### Calculated elastic constant C33 and bulk modulus for crystals that contain sulfur

For 11 crystals that contain sulfur, elastic constant C33 and bulk modulus were calculated with PET-MAD-S 1.6, using UPET. The results are collected below. Mean atomic mass follows from the formula alone and is not a result of the calculations.

```
crystal,structure,C33 (GPa),bulk modulus (GPa),mean atomic mass (u)
MgPbSeS,R3m,103.81,58.3,85.63
Zn4TeSe2S,P3m1,118.56,59.3,72.39
MgHgS2,P4/mmm,111.01,74.8,72.25
ReWS6,P4/mmm,291.08,135.1,70.30
VWCS,R3m,324.98,175.5,69.71
Mg2Cd2HgS5,R3m,94.26,58.0,63.43
CuInS2,P-4m2,86.14,70.9,60.62
BeAg2SnS4,I-42m,103.34,61.5,58.96
Ge4SeS3,R-3m,87.18,56.9,58.21
Mg4PbS5,I4/mmm,141.47,72.0,46.47
V2SiS2N2,P-6m2,374.33,196.6,31.73
```

For most crystals, the higher the elastic constant C33, the higher the bulk modulus. Compare MgPbSeS and CuInS2. With 103.81 GPa, the elastic constant C33 of MgPbSeS is higher than the 86.14 GPa of CuInS2, yet its bulk modulus, 58.3 GPa, is lower than 70.9 GPa. The bulk modulus ranges from 56.9 GPa for Ge4SeS3 to 196.6 GPa for V2SiS2N2. A mean bulk modulus of 58.2 GPa holds for the 3 crystals that contain selenium. The rest average 105.5 GPa.